The table below lists the electron affinity and band gap of 6 films with (010) faces. I calculated all values with PW91 in PySCF. The geometries were relaxed beforehand, using PBEsol.

```
crystal          crystal structure    film  electron affinity (eV)  band gap (eV)
Al3AsP2(010)                  Imm2   5.9 Å                     5.2          0.170
Al6Sb3As2P(010)                 Cm  18.7 Å                     4.3          0.484
InTe(010)                     C2/m   8.8 Å                     4.1          0.514
TiGeO4(010)                   Cmmm   9.6 Å                     6.8          0.694
GeSnTeSe(010)                  R3m   4.2 Å                     4.0          0.855
AlIn2SbP2(010)                Imm2   4.2 Å                     3.7          0.921
```

Of all the crystals in the table, AlIn2SbP2(010) has the largest band gap, 0.921 eV. The smallest band gap, 0.170 eV, belongs to Al3AsP2(010). The electron affinity and the band gap largely move against each other: the larger the one, the smaller the other, as a rule. The rule does not hold for TiGeO4(010) compared with Al6Sb3As2P(010). Its electron affinity is larger (6.8 eV versus 4.3 eV), but its band gap is larger (0.694 eV versus 0.484 eV).